Each row is one of 9 crystals that contain titanium, and the columns give the longitudinal speed of sound, elastic constant C11 and elastic constant C44. The numbers are calculated, using PET-OMAD-S as implemented in UPET 0.3.1.

```
crystal              longitudinal speed of sound (km/s)  C11 (GPa)  C44 (GPa)
Ti3SiS8 (R-3m)                                    5.396      95.68      26.64
TiAlW2 (P4/mmm)                                   4.665     219.13      63.04
TiTa2N (P4/nmm)                                   4.765     272.98      77.24
Ti2IN (P-6m2)                                     6.027     275.39      56.41
TiNbAl2Ru4 (P4/mmm)                               6.399     362.06     104.98
HfTi2N3 (P-3m1)                                   7.262     439.82     193.26
Ti2Mo2CN3 (R3m)                                   7.975     446.22     184.26
Hf2TiCN2 (P3m1)                                   6.460     453.37     195.18
Ti3V2N5 (R-3m)                                    8.989     461.37     194.20
```

If you sort by longitudinal speed of sound, the elastic constant C11 tends to climb along with it. It is a tendency, not a strict rule. Not every pair fits. For Ti3SiS8 the longitudinal speed of sound is 5.396 km/s and for TiAlW2 it is 4.665 km/s, so Ti3SiS8 is ahead there. Its elastic constant C11, however, is lower: 95.68 GPa for Ti3SiS8, 219.13 GPa for TiAlW2.